The 16 films with (100) faces in the table are listed with their minimum direct gap and electron affinity. These were obtained from calculations with LDA in VASP 6.6.1. Before these calculations, the structures were relaxed with r2SCAN.

```json
[
  {"crystal": "MgBi2O6(100)", "crystal structure": "P4_2/mnm", "film": "7.3 Å", "minimum direct gap (eV)": 0.8, "electron affinity (eV)": 7.33},
  {"crystal": "HfSnO4(100)", "crystal structure": "Cmmm", "film": "10.2 Å", "minimum direct gap (eV)": 1.2, "electron affinity (eV)": 6.47},
  {"crystal": "ScIn2N3(100)", "crystal structure": "Cmc2_1", "film": "5.3 Å", "minimum direct gap (eV)": 1.0, "electron affinity (eV)": 4.72},
  {"crystal": "Cd3SeS2(100)", "crystal structure": "Imm2", "film": "8.4 Å", "minimum direct gap (eV)": 1.4, "electron affinity (eV)": 4.68},
  {"crystal": "Ga5AsP3N(100)", "crystal structure": "Imm2", "film": "3.8 Å", "minimum direct gap (eV)": 0.6, "electron affinity (eV)": 4.68},
  {"crystal": "Al2Ga3Sb4As(100)", "crystal structure": "Imm2", "film": "8.6 Å", "minimum direct gap (eV)": 0.4, "electron affinity (eV)": 4.45},
  {"crystal": "Cd2TeSe(100)", "crystal structure": "Pmn2_1", "film": "8.9 Å", "minimum direct gap (eV)": 1.3, "electron affinity (eV)": 4.44},
  {"crystal": "GeSn(100)", "crystal structure": "Pmna", "film": "6.4 Å, H-capped", "minimum direct gap (eV)": 1.1, "electron affinity (eV)": 3.98},
  {"crystal": "SiGe3(100)", "crystal structure": "C2/m", "film": "19.5 Å, H-capped", "minimum direct gap (eV)": 0.5, "electron affinity (eV)": 3.94},
  {"crystal": "CO2(100)", "crystal structure": "P4_12_12", "film": "6.0 Å", "minimum direct gap (eV)": 4.8, "electron affinity (eV)": 3.93},
  {"crystal": "InI(100)", "crystal structure": "Cmcm", "film": "7.1 Å", "minimum direct gap (eV)": 1.8, "electron affinity (eV)": 3.80},
  {"crystal": "MgZn2Te3(100)", "crystal structure": "Imm2", "film": "10.9 Å", "minimum direct gap (eV)": 1.8, "electron affinity (eV)": 3.73},
  {"crystal": "Sc3InN4(100)", "crystal structure": "I4/mmm", "film": "11.3 Å", "minimum direct gap (eV)": 1.1, "electron affinity (eV)": 3.17},
  {"crystal": "SiO2(100)", "crystal structure": "I4_1/amd", "film": "5.3 Å", "minimum direct gap (eV)": 4.3, "electron affinity (eV)": 3.06},
  {"crystal": "YClO(100)", "crystal structure": "P4/nmm", "film": "5.8 Å", "minimum direct gap (eV)": 3.9, "electron affinity (eV)": 2.56},
  {"crystal": "CaSO4(100)", "crystal structure": "Cmcm", "film": "10.5 Å", "minimum direct gap (eV)": 5.7, "electron affinity (eV)": 2.15}
]
```

In the table, CaSO4(100) has the largest minimum direct gap, at 5.7 eV, and Al2Ga3Sb4As(100) has the smallest minimum direct gap, at 0.4 eV. Crystals with a larger minimum direct gap mostly have a smaller electron affinity. An exception: HfSnO4(100), with a larger minimum direct gap than SiGe3(100) (1.2 eV against 0.5 eV), has an electron affinity of 6.47 eV, which is larger than the 3.94 eV of SiGe3(100). The same deviation also occurs for Cd3SeS2(100) and GeSn(100). With 1.4 eV, Cd3SeS2(100) has the larger minimum direct gap of the two (GeSn(100): 1.1 eV), yet its electron affinity of 4.68 eV is larger than the 3.98 eV of GeSn(100). Averaged over the 6 crystals that contain oxygen, the minimum direct gap is 3.5 eV. Averaged over the others, it is 1.1 eV.